**Density and mean nearest-neighbour distance of crystals that contain palladium**

The table lists density and mean nearest-neighbour distance for 10 crystals that contain palladium, calculated with SOGGA in VASP. Mean atomic masses are obtained from the formulas, not from the calculations.

```
crystal,structure,density (g/cm³),mean nearest-neighbour distance (Å),mean atomic mass (u)
Pd5Pt3W4,C2,17.554,2.698,154.4
V4Pd5Pt3,C2,13.228,2.642,110.1
Pd2Ge,P-62m,10.884,2.519,95.2
Mn3Ni7PdPt,Pmmm,10.502,2.482,73.1
Ni2Pd4Ge3,Amm2,10.335,2.464,84.6
NiPdGe,P-62m,10.063,2.475,79.2
PdSn,NiAs type,9.579,2.714,112.6
Ni5PdGe3,Amm2,9.495,2.364,68.6
PdTe,NiAs type,9.386,2.768,117.0
TiPd,Pmma,8.569,2.700,77.1
```

Crystals with a higher mean atomic mass mostly have a larger mean nearest-neighbour distance as well. Compare Pd2Ge (mean atomic mass 95.2 u, mean nearest-neighbour distance 2.519 Å) with TiPd (mean atomic mass 77.1 u, mean nearest-neighbour distance 2.700 Å). Here the crystal with the higher mean atomic mass has the smaller mean nearest-neighbour distance. The largest mean nearest-neighbour distance in the table belongs to PdTe (2.768 Å), the smallest to Ni5PdGe3 (2.364 Å).